# Computed band gap, lattice parameter a and formation energy of crystals of space group Fd-3m

The values below were calculated, not measured. They cover band gap, lattice parameter a and formation energy for 9 crystals of space group Fd-3m and were obtained with rSCAN in VASP.

\begin{tabular}{lrrr}
\hline
crystal & band gap (eV) & a (Å) & formation energy (eV/atom) \\
\hline
Sn3N4 & 0.96 & 9.028 & -0.01 \\
SnTe2 & 0.00 & 11.745 & -0.12 \\
SnSe2 & 0.63 & 10.933 & -0.41 \\
SnS2 & 1.53 & 10.419 & -0.49 \\
Zr3N4 & 0.95 & 9.130 & -1.82 \\
Hf3N4 & 1.30 & 9.008 & -1.98 \\
V2Si2O7 & 1.46 & 9.104 & -2.82 \\
Al2Si2O7 & 4.56 & 8.973 & -2.90 \\
Sc2Si2O7 & 4.31 & 9.282 & -3.43 \\
\hline
\end{tabular}

At the top of the range in formation energy stood Sn3N4 with -0.01 eV/atom, and at the bottom Sc2Si2O7 with -3.43 eV/atom. In most pairs of crystals, the one with the higher formation energy had the smaller band gap. The comparison of Sn3N4 with SnSe2 ran the other way. With -0.01 eV/atom against -0.41 eV/atom, Sn3N4 had the higher formation energy, yet its band gap of 0.96 eV was larger than the 0.63 eV of SnSe2. Down the group (SnS2 -0.49 eV/atom, SnSe2 -0.41 eV/atom, SnTe2 -0.12 eV/atom), the formation energy went up step by step.